Crystals that contain selenium: band gap and effective electron mass

Table 1 lists the band gap and effective electron mass of 7 crystals that contain selenium, calculated at the PBE+D3 level with GPAW 26.7.0. The crystal structures used here had previously been relaxed with r2SCAN+D3(BJ).

```
crystal	structure	band gap (eV)	electron mass (mₑ)
Ga6Te2Se3S	Cm	0.8	0.16
Ga8Te3Se3S2	Pm	0.7	0.15
Ga4TeSe3	Cm	0.7	0.12
In6Te2Se3S	Cm	0.5	0.10
GaInSeS	R3m	0.9	0.13
Ga7InSe8	P3m1	0.8	0.12
Al8Te3Se3S2	Pm	1.0	0.56
```

Crystals with a larger effective electron mass tend to have a larger band gap as well. For Ga8Te3Se3S2 and Ga7InSe8, the trend does not hold: the effective electron mass is 0.15 mₑ for Ga8Te3Se3S2 and 0.12 mₑ for Ga7InSe8, whereas the band gap is 0.7 eV and 0.8 eV, respectively, so the band gap of Ga8Te3Se3S2 is smaller. The band gap ranges from 0.5 eV for In6Te2Se3S to 1.0 eV for Al8Te3Se3S2.